We calculated the mean nearest-neighbour distance, density and formation energy of 7 crystals of two elements with MACE-MPA-0. The runs were done in MACE 0.3.16. The table shows the results. The calculations do not give the mean atomic mass. The formula does.

| crystal | structure | mean nearest-neighbour distance (Å) | mean atomic mass (u) | density (g/cm³) | formation energy (eV/atom) |
|---|---|---|---|---|---|
| NaCl | rock salt | 2.8568 | 29 | 2.081 | -1.911 |
| In3Pd | Immm | 2.8524 | 113 | 7.999 | -0.249 |
| AgAs2 | I4/mmm | 2.8158 | 86 | 6.559 | 0.257 |
| AgRu | WC type | 2.7440 | 104 | 11.046 | 0.542 |
| MoP | rock salt | 2.4573 | 63 | 7.102 | 0.017 |
| Zr2N | CdI2 type | 2.2832 | 65 | 6.650 | -1.242 |
| TiO | C2/m | 2.0452 | 32 | 4.886 | -2.582 |

The largest value of the density is 11.046 g/cm³, for AgRu. The smallest is 2.081 g/cm³, for NaCl. Crystals with a higher mean atomic mass mostly have a higher density. Compare AgAs2 and MoP. AgAs2 has a higher mean atomic mass, 86 u against 63 u. Yet its density is lower, 6.559 g/cm³ against 7.102 g/cm³. AgAs2 is less dense than MoP because its atoms take up more room. The volumes per atom are 21.750 Å³ and 14.838 Å³. This outweighs the heavier atoms of AgAs2.